For each of 10 films with (110) faces, the following table gives the ionisation energy and mean nearest-neighbour distance as calculated with PBEsol in Quantum ESPRESSO.

| crystal | crystal structure | film | ionisation energy (eV) | mean nearest-neighbour distance (Å) |
|---|---|---|---|---|
| Li3Al3Cl2F10(110) | – | 9 Å, Cl at the surface | 8.2 | 1.77 |
| TiO2(110) | rutile | 9.8 Å | 7.4 | 1.88 |
| CsRbNiF6(110) | F-43m | 6.1 Å | 7.4 | 2.03 |
| Si2N2O(110) | Cmc2_1 | 18.8 Å | 6.8 | 1.66 |
| NaBr(110) | rock salt | 4.2 Å | 6.2 | 2.79 |
| KF(110) | rock salt | 5.6 Å | 5.5 | 2.59 |
| AlIn2N3(110) | – | 11 Å, Al at the surface | 5.3 | 2.01 |
| RbBr(110) | CsCl type | 11.5 Å | 5.3 | 3.48 |
| InCuTe2(110) | I-42d | 6.5 Å | 4.8 | 2.58 |
| Ba3Ca2S5(110) | – | 11 Å, Ca at the surface | 4.5 | 2.94 |

At the upper end of the range of ionisation energy lies Li3Al3Cl2F10(110) with 8.2 eV, and at the lower end Ba3Ca2S5(110) with 4.5 eV. In most cases, a larger mean nearest-neighbour distance goes together with a lower ionisation energy.

This does not hold for NaBr(110) compared with AlIn2N3(110). With a larger mean nearest-neighbour distance, 2.79 Å versus 2.01 Å, NaBr(110) nonetheless has a higher ionisation energy, 6.2 eV versus 5.3 eV. Splitting the table into the 3 crystals that contain fluorine and the rest gives mean values of ionisation energy of 7.0 eV and 5.8 eV, respectively.